The 16 crystals of three elements in this table are compared by density and static permittivity. The calculations used PBEsol and were run in the unnamed code.

| crystal | density (g/cm³) | static relative permittivity |
|---|---|---|
| Si3Ge3N8 (P-6) | 4.32 | 9.2 |
| Sc5AlN6 (P-6m2) | 3.68 | 26.2 |
| HfSi3O8 (C222) | 5.46 | 14.9 |
| Y5In3O12 (P1) | 6.17 | 19.5 |
| RbNbO3 (P4mm) | 4.70 | 29.9 |
| LaCS (C2/m) | 4.78 | 17.0 |
| Mg6TeSe5 (C2/m) | 4.37 | 19.7 |
| Al3InN4 (C2/m) | 5.55 | 30.7 |
| Al5Sb4As (I-4) | 4.17 | 13.1 |
| InI3O9 (P6_3) | 5.21 | 8.5 |
| SiGeO4 (P2_1/c) | 5.69 | 18.8 |
| LiAlO2 (I-42d) | 2.71 | 6.1 |
| Al2CS (R3m) | 2.65 | 11.4 |
| LiNbO3 (P4mm) | 3.95 | 39.9 |
| PaYO4 (I4_1/amd) | 8.43 | 22.3 |
| ScGa2N3 (Cmc2_1) | 5.13 | 12.1 |

The static permittivity ranges from 6.1 for LiAlO2 to 39.9 for LiNbO3. Knowing the static permittivity of a crystal in this table does not allow a useful estimate of its density.